Using GPAW 26.7.0 with PBEsol, the densities of states near the Fermi level were calculated for 6 crystals of space group Pnma, and the results are collected below. Prior to these calculations, all structures were relaxed using PBE. The mean atomic mass is not a calculated result but follows directly from the chemical formula.

```
crystal,mean atomic mass (u),DOS within 0.2 eV of the Fermi level (states/eV per atom)
FeB,33.33,0.797
CoAs,66.93,0.676
PtGe,133.86,0.266
PtSi,111.58,0.245
MoAs,85.44,0.626
MnAs,64.93,1.147
```

In terms of density of states near the Fermi level, MnAs (1.147 states/eV per atom) and PtSi (0.245 states/eV per atom) mark the two ends of the range. As a rule, though not without exception, the crystals with a higher mean atomic mass show a lower density of states near the Fermi level. The tendency does not hold for PtGe and PtSi. Although PtGe has a higher mean atomic mass (133.86 u, against 111.58 u for PtSi), its density of states near the Fermi level of 0.266 states/eV per atom is higher than the 0.245 states/eV per atom of PtSi. Of the crystals listed, 3 contain arsenic. Their mean density of states near the Fermi level is 0.816 states/eV per atom, while that of the others is 0.436 states/eV per atom.